Crystals of space group I4/mmm that contain oxygen compared by effective hole mass and band gap

VASP 6.6.1 calculations with LDA give the effective hole mass and band gap of the 6 crystals of space group I4/mmm that contain oxygen listed here. The mean atomic mass requires no calculation beyond the formula.

```json
[
  {"crystal": "Sr2ZrO4", "hole mass (mₑ)": 1.44, "band gap (eV)": 3.14, "mean atomic mass (u)": 47},
  {"crystal": "Ca2GeO4", "hole mass (mₑ)": 1.19, "band gap (eV)": 3.39, "mean atomic mass (u)": 31},
  {"crystal": "SrCaTi4Sn2O12", "hole mass (mₑ)": 0.88, "band gap (eV)": 1.24, "mean atomic mass (u)": 37},
  {"crystal": "MgZn2O3", "hole mass (mₑ)": 0.81, "band gap (eV)": 1.73, "mean atomic mass (u)": 34},
  {"crystal": "MgZn2CdO4", "hole mass (mₑ)": 0.65, "band gap (eV)": 0.39, "mean atomic mass (u)": 41},
  {"crystal": "Ca4P2O", "hole mass (mₑ)": 0.51, "band gap (eV)": 1.01, "mean atomic mass (u)": 34}
]
```

Crystals with a larger effective hole mass mostly have a larger band gap as well. An exception is Sr2ZrO4: its effective hole mass is larger than that of Ca2GeO4 (1.44 mₑ against 1.19 mₑ), yet its band gap is smaller (3.14 eV against 3.39 eV).